Results for crystals of space group Cmcm: volume per atom and formation energy

For 10 crystals of space group Cmcm, the volume per atom and formation energy come from calculations with PBE+U in VASP 6.6.1. The table collects them. The mean atomic mass column is not computed. It is fixed by the chemical formula.

```
crystal	volume per atom (Å³)	mean atomic mass (u)	formation energy (eV/atom)
EuIn4Pd	25.07	119.6	-0.469
Eu2LuRh2Si3	21.26	96.1	-0.736
Cs3Fe2O4	22.38	63.8	-1.541
HfTlCoF7	14.90	57.5	-3.219
BaMn2Ge2O7	16.58	42.0	-2.371
KNiCuO2	14.86	38.7	-0.918
BaFe2C2O7	14.38	32.1	-1.925
Ti2MnO5	12.17	28.8	-3.152
CaLiVO4	13.23	23.1	-2.825
Na4Li2VO5	12.32	19.7	-1.939
```

In general, a higher mean atomic mass goes with a larger volume per atom. Eu2LuRh2Si3 and Cs3Fe2O4 go against this. Eu2LuRh2Si3 has a higher mean atomic mass (96.1 u against 63.8 u), yet its volume per atom is smaller (21.26 Å³ against 22.38 Å³).

The 7 crystals that contain oxygen have a mean volume per atom of 15.13 Å³. The others have a mean of 20.41 Å³. The largest volume per atom belongs to EuIn4Pd, at 25.07 Å³. The smallest belongs to Ti2MnO5, at 12.17 Å³.